## Calculated volume per atom and lattice parameter c for crystals of space group P2

For 9 crystals of space group P2, the volume per atom and lattice parameter c were calculated with AM05, using SIESTA, and are listed in the table.

| crystal | volume per atom (Å³) | c (Å) |
|---|---|---|
| ZrTi3O8 | 10.7 | 4.962 |
| YScTa2O8 | 12.0 | 5.171 |
| W5Mo3 | 15.6 | 5.218 |
| Hf2Ti2CN | 14.2 | 5.488 |
| ZrHfTi2O8 | 12.7 | 5.765 |
| Hf2TiMoSi8 | 14.5 | 6.008 |
| ZrHfTiMoSi8 | 14.6 | 6.027 |
| Zr2TiMoSi8 | 14.7 | 6.044 |
| PdPtTe2Se2 | 22.7 | 6.799 |

On the whole, the lattice parameter c and the volume per atom rise together: a larger lattice parameter c mostly goes with a larger volume per atom. Compare Hf2TiMoSi8 with W5Mo3: the lattice parameter c is 6.008 Å for Hf2TiMoSi8 and 5.218 Å for W5Mo3, so Hf2TiMoSi8 has the larger lattice parameter c. Its volume per atom, however, is smaller, 14.5 Å³ against 15.6 Å³. Taking only the 3 crystals that contain oxygen, the lattice parameter c averages 5.299 Å. The remaining crystals average 5.931 Å. At 6.799 Å, the lattice parameter c of PdPtTe2Se2 is the largest in the set. At the other end is ZrTi3O8, with 4.962 Å.

Some of these crystals exist only on paper, and calculations of this kind do not show which of them can be made.